## Point defects in crystals that contain carbon, calculated maximum gap near the Fermi level, distance to the site's neighbours and change in volume per atom

Calculated maximum gap near the Fermi level, distance to the site's neighbours and change in volume per atom of 6 point defects in crystals that contain carbon (LDA, GPAW).

| crystal | crystal structure | defect | max. gap near the Fermi level (eV) | mean distance to neighbours (Å) | change in volume (%) |
|---|---|---|---|---|---|
| Al4CO4 | Cmc2_1 | 12.5% S | 1.81 | 2.1956 | 4.82 |
| TiGeC2 | P6_3mc | In-doped, cell of 32 atoms | 0.66 | 2.1646 | 1.92 |
| GeC7 | P-43m | Ca-doped, cell of 64 atoms | 1.11 | 2.0154 | 1.08 |
| C | I4/mmm | B-doped, cell of 32 atoms | 1.91 | 1.5854 | 0.85 |
| SiC | P6_3mc | 6.25% N | 1.75 | 1.9061 | -0.55 |
| Si4SnC5 | Cm | N-doped, cell of 30 atoms | 0.93 | 1.8857 | -0.63 |

Al4CO4 with 12.5% S has the largest distance to the site's neighbours (2.1956 Å), B-doped C the smallest distance to the site's neighbours (1.5854 Å). Distance to the site's neighbours and change in volume per atom tend to rise together. The trend does not hold for SiC with 6.25% N and B-doped C. SiC with 6.25% N has the larger distance to the site's neighbours, 1.9061 Å against 1.5854 Å, but its change in volume per atom is smaller, -0.55 % against 0.85 %.